Crystals of space group P6_3/mmc: maximum atomic spin moment, density and mean nearest-neighbour distance

The table lists the maximum atomic spin moment, density and mean nearest-neighbour distance of 9 crystals of space group P6_3/mmc, calculated with PBEsol in VASP.

\begin{tabular}{lrrr}
\hline
crystal & max. spin moment of an atom (μB) & density (g/cm³) & mean nearest-neighbour distance (Å) \\
\hline
GdZnTl & 6.88 & 10.477 & 2.8797 \\
GaCo3 & 1.30 & 9.323 & 2.4834 \\
GaFe3 & 2.14 & 8.529 & 2.4686 \\
TiFe2 & 0.88 & 7.469 & 2.4255 \\
V3Ge & 0.03 & 7.074 & 2.5699 \\
CrCoSi & 1.34 & 6.957 & 2.3387 \\
YVO3 & 1.57 & 5.102 & 2.0222 \\
RbCuCl3 & 0.50 & 3.582 & 2.6109 \\
RbNiCl3 & 1.41 & 3.497 & 2.5806 \\
\hline
\end{tabular}

The mean nearest-neighbour distance ranges from 2.0222 Å for YVO3 to 2.8797 Å for GdZnTl. The mean nearest-neighbour distance does not follow the density in any clear way for these crystals.